### Crystals that contain germanium compared by minimum direct gaps

For this comparison I took 8 crystals that contain germanium and calculated their minimum direct gaps with AM05, using Quantum ESPRESSO. The geometries were relaxed beforehand, using r2SCAN. The mean atomic mass in the table follows from the formula alone, not from any calculation.

| crystal | mean atomic mass (u) | minimum direct gap (eV) |
|---|---|---|
| Al2SiGeO7 (Cm) | 24 | 3.7 |
| Si3Ge2O10 (Imm2) | 26 | 4.7 |
| GeO2 (Pbca) | 35 | 2.1 |
| Si5Ge (P-6m2) | 36 | 0.8 |
| HfGa4Si2GeO14 (Cm) | 37 | 2.9 |
| CaGe6N8 (Imm2) | 39 | 3.2 |
| Sc2GeTe4 (I-4m2) | 96 | 0.2 |
| Ge7Te6Se (R3) | 97 | 0.7 |

- The minimum direct gaps range from 0.2 eV for Sc2GeTe4 up to 4.7 eV for Si3Ge2O10.
- Crystals with a higher mean atomic mass mostly turn out to have a smaller minimum direct gap.
- The rule does not hold for CaGe6N8 compared with GeO2. Its mean atomic mass is higher (39 u versus 35 u), but its minimum direct gap is larger (3.2 eV versus 2.1 eV).
- The 4 crystals that contain oxygen average 3.4 eV in minimum direct gap. The remaining ones average 1.2 eV.